Films that contain platinum compared by electron affinity and ionisation energy

The table below lists 14 films that contain platinum with their electron affinity and ionisation energy, all of them calculated with HSE06@PBE in GPAW. Before any of this, the structures had been relaxed with a different method, PBEsol.

| crystal | crystal structure | film | electron affinity (eV) | ionisation energy (eV) |
|---|---|---|---|---|
| PdPtSe2S2(001) | P2_1/c | 11.2 Å | 4.858 | 5.3 |
| Cs2PtC2(11-20) | P-3m1 | 8.4 Å | 1.403 | 2.9 |
| PtS(101) | – | 9 Å, S at the surface | 4.929 | 6.2 |
| K2PtC2(11-20) | – | 10 Å, K at the surface | 1.447 | 3.0 |
| RbKPtC2(11-20) | – | 10 Å, Rb at the surface | 1.137 | 2.7 |
| Cs2PtH6(110) | Fm-3m | 12.5 Å | 1.170 | 5.9 |
| ZrPtGe(110) | half-Heusler | 10.8 Å | 3.729 | 4.1 |
| PtI2(001) | P2_1/c | 10.2 Å | 5.150 | 6.3 |
| KNaPtC2(11-20) | – | 10 Å, Na at the surface | 2.685 | 3.8 |
| CsKPtC2(11-20) | – | 10 Å, Cs at the surface | 0.906 | 2.6 |
| K4PdPt(11-20) | R-3m | 5.4 Å | 1.708 | 2.9 |
| Li2PtF6(001) | P4_2/mnm | 18.3 Å | 3.928 | 8.5 |
| Rb4PdPtC4(010) | C2/m | 5.3 Å | 0.670 | 2.1 |
| Mg2Pt3O8(0001) | R-3m | 14.5 Å | 4.923 | 8.0 |

Of all the crystals here, the ionisation energy is highest for Li2PtF6(001) (8.5 eV) and lowest for Rb4PdPtC4(010) (2.1 eV). Looking across the table, a higher ionisation energy tends to come with a larger electron affinity.

The tendency does not hold for every pair. Cs2PtH6(110) has the higher ionisation energy (5.9 eV against 3.8 eV for KNaPtC2(11-20)), yet its electron affinity of 1.170 eV is smaller than that of KNaPtC2(11-20), at 2.685 eV. Another exception shows up when you put Li2PtF6(001) next to PtS(101). The ionisation energy of Li2PtF6(001) is higher, 8.5 eV to 6.2 eV, while its electron affinity is smaller, 3.928 eV to 4.929 eV. Averaged over the 6 crystals that contain carbon, the ionisation energy is 2.9 eV. For the remaining ones it is 5.9 eV.